We list 8 crystals that contain silicon in the table below. Each row shows the Young's modulus and longitudinal speed of sound of one crystal. These values were computed with PET-OMat-S in UPET 0.3.1.

| crystal | Young's modulus (GPa) | longitudinal speed of sound (km/s) |
|---|---|---|
| Ni5Pd3Si2Ge2 (P3m1) | 94.28 | 4.5 |
| ZrNbSiB (R3m) | 190.70 | 6.6 |
| Gd2SiGe (Amm2) | 96.81 | 4.0 |
| Si3Ge2SnC2 (Cmm2) | 107.34 | 5.7 |
| Cr6InSi (Pm-3) | 231.84 | 6.4 |
| HfWSiC (R3m) | 103.37 | 4.5 |
| Zr2HfMoSi4 (Pm) | 228.76 | 6.2 |
| Zr3TiSi4Ge4 (C222) | 196.83 | 6.2 |

As a rule, a higher Young's modulus goes with a higher longitudinal speed of sound in this table. Zr2HfMoSi4 and ZrNbSiB form an exception. Zr2HfMoSi4 has the higher Young's modulus of the two, with 228.76 GPa against 190.70 GPa. Its longitudinal speed of sound, however, is lower, with 6.2 km/s against 6.6 km/s.